Mean nearest-neighbour distance, work function and surface energy of films with (100) faces

For 12 films with (100) faces, the mean nearest-neighbour distance, work function and surface energy were calculated with PBE using SIESTA. The values are given below.

| crystal | crystal structure | film | mean nearest-neighbour distance (Å) | work function (eV) | surface energy (J/m²) |
|---|---|---|---|---|---|
| TiSi2(100) | Fddd | 3.6 Å | 2.484 | 3.68 | 2.01 |
| LaPd2Ge2(100) | I4/mmm | 6.6 Å | 2.654 | 3.72 | 1.25 |
| CoCu2(100) | I4/mmm | 4.9 Å | 2.368 | 4.09 | 2.16 |
| W3Mo2(100) | C2/m | 7.0 Å | 2.647 | 3.67 | 3.60 |
| RbHg2(100) | Imma | 8.0 Å | 3.255 | 1.78 | 0.44 |
| Ni2Ge(100) | Pnma | 7.7 Å | 2.381 | 4.41 | 1.50 |
| NiPtSi2(100) | Pmn2_1 | 7.0 Å | 2.331 | 4.71 | 1.72 |
| Al3Sn(100) | I4/mmm | 8.5 Å | 2.891 | 4.01 | 0.57 |
| Ba4Sr(100) | I4/m | 10.8 Å | 4.091 | 0.70 | 0.60 |
| PdF4(100) | I4_1md | 9.9 Å | 1.917 | 8.64 | 0.61 |
| NiSi(100) | Pnma | 7.8 Å | 2.300 | 4.64 | 2.25 |
| SrPd2As2(100) | I4/mmm | 8.9 Å | 2.657 | 3.69 | 0.82 |

Where a crystal has a larger mean nearest-neighbour distance than another, its work function is in most cases smaller. A counterexample is given by Al3Sn(100) and TiSi2(100). Although Al3Sn(100) has the larger mean nearest-neighbour distance (2.891 Å against 2.484 Å), a larger work function is obtained for it (4.01 eV against 3.68 eV). Likewise, for SrPd2As2(100) and W3Mo2(100) the mean nearest-neighbour distance is larger for SrPd2As2(100) (2.657 Å against 2.647 Å), while the work function of SrPd2As2(100) is larger (3.69 eV against 3.67 eV). The smallest mean nearest-neighbour distance is obtained for PdF4(100) (1.917 Å) and the largest mean nearest-neighbour distance for Ba4Sr(100) (4.091 Å).